The table lists the lattice parameter a, band gap and formation energy of 8 crystals of space group R-3m that contain hydrogen, calculated with PBE in the unnamed code. Unlike the other columns, the mean atomic mass follows from the formula rather than from the calculations.

\begin{tabular}{lrrrr}
\hline
crystal & a (Å) & band gap (eV) & mean atomic mass (u) & formation energy (eV/atom) \\
\hline
BaHfH6 & 3.604 & 0.0 & 40 & -0.179 \\
SrHfH6 & 3.551 & 0.0 & 34 & -0.233 \\
HfPbH6 & 3.285 & 0.0 & 49 & 0.120 \\
LiHF2 & 3.049 & 8.1 & 11 & -2.318 \\
CaHfH6 & 3.462 & 0.0 & 28 & -0.288 \\
AgHF2 & 3.847 & 1.7 & 37 & -1.296 \\
NaHF2 & 3.535 & 6.8 & 15 & -2.249 \\
Li2HCl & 3.375 & 4.0 & 13 & -1.036 \\
\hline
\end{tabular}

In general, where the formation energy is higher, the band gap is smaller. Compare Li2HCl and AgHF2. The formation energy of Li2HCl is higher, -1.036 eV/atom against -1.296 eV/atom, yet its band gap of 4.0 eV is larger than the 1.7 eV of AgHF2.